## Surface energy, net spin moment per atom, density of states near the Fermi level and work function for a set of films that contain cobalt

Table entries give the surface energy, net spin moment per atom, density of states near the Fermi level and work function for 12 films that contain cobalt. These values come from PBEsol calculations carried out in GPAW 26.7.0.

| crystal | crystal structure | film | surface energy (J/m²) | net moment per atom (μB) | DOS within 0.2 eV of the Fermi level (states/eV per atom) | work function (eV) |
|---|---|---|---|---|---|---|
| CoNiCu(100) | Imm2 | 6.1 Å | 2.488 | 0.836 | 1.267 | 4.58 |
| Co2Cu(001) | P2/m | 12.1 Å | 1.963 | 1.127 | 1.067 | 5.06 |
| FeCoB(010) | Ima2 | 5.0 Å | 3.590 | 1.052 | 0.907 | 3.98 |
| CoCu(10-10) | P-3m1 | 4.3 Å | 2.173 | 0.843 | 0.878 | 4.88 |
| CoSb2O6(100) | P4_2/mnm | 7.0 Å | 1.257 | 0.345 | 0.294 | 6.19 |
| BaCo2As2(101) | I4/mmm | 7.4 Å | 0.993 | 0.000 | 0.566 | 3.76 |
| CoRuSi2(100) | P2_1 | 13.7 Å | 2.667 | 0.072 | 0.521 | 4.52 |
| Co4Ni(001) | Immm | 12.2 Å | 2.984 | 1.464 | 1.174 | 4.50 |
| CoCu4(100) | C2/m | 11.0 Å | 2.049 | 0.293 | 0.820 | 4.76 |
| CoNiPd2(110) | Pmm2 | 6.4 Å | 1.863 | 0.860 | 1.314 | 5.18 |
| CoPd(001) | C2/m | 17.5 Å | 2.124 | 1.127 | 1.198 | 4.88 |
| Co6Ir(10-11) | R-3 | 8.3 Å | 2.934 | 1.525 | 1.324 | 4.49 |

Crystals with a larger net spin moment per atom tend to have a higher density of states near the Fermi level as well. The tendency does not hold for Co2Cu(001) and CoNiCu(100). Of the two, Co2Cu(001) has the larger net spin moment per atom, at 1.127 μB compared with 0.836 μB. Its density of states near the Fermi level, however, is lower: 1.067 states/eV per atom compared with 1.267 states/eV per atom. The net spin moment per atom ranges from 0.000 μB for BaCo2As2(101) to 1.525 μB for Co6Ir(10-11).